### Table of band gap, effective hole mass, formation energy and longitudinal speed of sound for crystals that contain selenium

Calculated quantities: band gap, effective hole mass, formation energy and longitudinal speed of sound. Set: 9 crystals that contain selenium. Method: PBE. Program: CP2K.

```
crystal             band gap (eV)  hole mass (mₑ)  formation energy (eV/atom)  longitudinal speed of sound (km/s)
Pb6TeSe3S2 (Cm)             0.324           0.379                      -0.507                                 2.5
Pb6Te2Se3S (Cm)             0.342           0.380                      -0.488                                 2.4
CdSe (zinc blende)          0.470           0.136                      -0.627                                 3.5
CdSe (wurtzite)             0.517           0.171                      -0.620                                 3.5
GaInCdSe4 (I-4)             1.071           0.304                      -0.619                                 3.2
LiGaSe2 (I-42d)             1.923           0.429                      -0.924                                 3.9
Li2AlInSe4 (I-4)            2.053           0.554                      -0.997                                 3.8
Mg4TeSe2S (I-42m)           2.161           0.553                      -1.141                                 4.6
Sr4TeSe3 (Pm-3m)            2.400           0.373                      -1.984                                 4.1
```

Crystals with a higher formation energy mostly have a lower longitudinal speed of sound. Compare LiGaSe2 (formation energy -0.924 eV/atom, longitudinal speed of sound 3.9 km/s) with Li2AlInSe4 (formation energy -0.997 eV/atom, longitudinal speed of sound 3.8 km/s). Here the crystal with the higher formation energy has the higher longitudinal speed of sound. Longitudinal speed of sound ranges from 2.4 km/s for Pb6Te2Se3S to 4.6 km/s for Mg4TeSe2S. Synthesizability is outside the scope of these calculations, and some of the crystals exist only on paper.